# Calculated volume per atom and band gap of crystals that contain thallium

Below are 19 crystals that contain thallium. The volume per atom and band gap shown for them are AM05 results from SIESTA.

| crystal | structure | volume per atom (Å³) | band gap (eV) |
|---|---|---|---|
| LuTlSe2 | R-3m | 27.50 | 1.00 |
| TlCd | P4/mmm | 25.40 | 0.00 |
| Tl4MoS4 | P-43m | 28.27 | 0.00 |
| CsTlPb2Br6 | Pmn2_1 | 37.16 | 2.74 |
| CsTlSnF6 | P3m1 | 20.60 | 4.67 |
| Sr2TlAgO4 | P4/mmm | 19.17 | 0.00 |
| LiTl | Fd-3m | 22.07 | 0.00 |
| SrTl | CsCl type | 33.29 | 0.00 |
| Cs3TlPb4Br12 | Pm | 38.17 | 2.78 |
| RbTlSnF6 | P3m1 | 17.93 | 4.53 |
| TlBiSeS | C2/m | 28.42 | 0.34 |
| Sc2Tl | P6_3/mmc | 22.68 | 0.00 |
| TlCu2Br3 | Cmcm | 27.37 | 2.07 |
| Li2TlCuO2 | I4mm | 12.64 | 0.33 |
| ScTlSe2 | R-3m | 25.67 | 0.55 |
| SrTl2PbI6 | C2/m | 41.20 | 2.34 |
| Li4Tl2SeC | R-3m | 18.98 | 0.00 |
| KTlSnF6 | P3m1 | 17.05 | 4.29 |
| KCr2TlF6 | Fm-3m | 14.44 | 0.00 |

Here is a series where one element moves down a group: KTlSnF6 4.29 eV, RbTlSnF6 4.53 eV, CsTlSnF6 4.67 eV. The band gap goes up every time. Sorting by band gap does not sort the volume per atom. The two look unrelated in this set of crystals. 3 of the crystals contain tin. Their average band gap comes to 4.50 eV. The other crystals average 0.76 eV. One thing to remember: band gaps from AM05 are usually smaller than measured ones.